The table below lists the maximum gap near the Fermi level, defect formation energy and maximum shift of a host atom of 15 point defects in crystals that contain chlorine, all calculated with PBEsol in the unnamed code.

```
crystal        crystal structure                                                                   defect  max. gap near the Fermi level (eV)  defect formation energy (eV)  max. shift of a host atom (Å)
InCl                        Cmcm                                             Cl vacancy, cell of 23 atoms                                 0.7                          1.21                           0.50
KCl                         Immm       K vacancy, −1% biaxial strain in the (110) plane, cell of 31 atoms                                 5.2                          1.34                           0.12
Cs3Rb3IBr2Cl3               Cmm2    Cs vacancy (next to 2 Br, 4 Cl, 4 Cs, 2 I and 2 Rb), cell of 35 atoms                                 4.2                          3.98                           0.56
Zr4BrN4Cl3                     –                 Br-on-Cl antisite (site 2 of 2), sheet, cell of 36 atoms                                 1.8                          0.37                           0.03
Rb3Cr2Cl9               P6_3/mmc                                        Cr interstitial, cell of 29 atoms                                 0.2                          1.05                           0.22
Cs5RbCl6                   P-3m1                                         H interstitial, cell of 37 atoms                                 2.4                          2.24                           0.05
AgCl                   rock salt                                        Cl interstitial, cell of 33 atoms                                 0.9                          1.45                           0.84
ThCl4                   I4_1/amd                                         H interstitial, cell of 31 atoms                                 3.7                          2.45                           0.17
Cd2PCl                       R3m                                       Cd-on-P antisite, cell of 28 atoms                                 0.6                          1.13                           0.92
PbCl2                       Pnma                               Cl vacancy (4-fold site), cell of 23 atoms                                 2.4                          3.13                           0.56
LaBi2ClO4                 P4/mmm                                        Cl interstitial, cell of 33 atoms                                 0.8                          2.42                           0.15
PbClF                       Pmmn  F interstitial, −2% biaxial strain in the (100) plane, cell of 25 atoms                                 2.7                          0.19                           0.30
LaCl3                     P6_3/m                                         O interstitial, cell of 25 atoms                                 3.3                          0.65                           0.85
Na6MnCl8                   Fm-3m                                             Na vacancy, cell of 29 atoms                                 1.5                          3.17                           0.19
NaScNCl                      R3m                                              N vacancy, cell of 51 atoms                                 1.7                          4.22                           0.13
```

If one sorts the table by maximum shift of a host atom, the maximum gap near the Fermi level shows no clear pattern along the list. The maximum shift of a host atom of the Cl interstitial in AgCl (0.84 Å) is close to that of the O interstitial in LaCl3 (0.85 Å). Their maximum gap near the Fermi level, however, differs clearly, 0.9 eV against 3.3 eV. The maximum shift of a host atom spans a range from 0.03 Å for the Br-on-Cl antisite in Zr4BrN4Cl3 up to 0.92 Å for the Cd-on-P antisite in Cd2PCl. Here the defects carry no charge, and atoms added or removed are exchanged with the pure elements.